Data on density, volume per atom, band gap and formation energy for crystals of space group Cc

Calculations with LDA in SIESTA give the density, volume per atom, band gap and formation energy of 6 crystals of space group Cc, collected in the table.

```
crystal	density (g/cm³)	volume per atom (Å³)	band gap (eV)	formation energy (eV/atom)
AlAgSeS	4.7	21.9	1.61	-0.713
Zn3SeS2	4.7	20.0	1.97	-0.776
ScAgSeS	4.6	24.0	1.52	-1.079
AlGaPbO4	6.2	14.0	3.52	-2.324
GaAgSeS	5.4	22.2	0.68	-0.485
InAgSeS	5.5	25.1	0.16	-0.424
```

- At the extremes of volume per atom lie InAgSeS, with 25.1 Å³, and AlGaPbO4, with 14.0 Å³.
- In most cases, the band gap is smaller where the volume per atom is larger.
- ScAgSeS departs from this trend: its volume per atom of 24.0 Å³ exceeds the 22.2 Å³ of GaAgSeS, yet its band gap of 1.52 eV is larger than the 0.68 eV of GaAgSeS.
- Along the series AlAgSeS 21.9 Å³, GaAgSeS 22.2 Å³, InAgSeS 25.1 Å³, where one element moves down its group, the volume per atom rises at each step.

A slight underestimate of volume is common with LDA. The resulting densities therefore lie a little above experiment.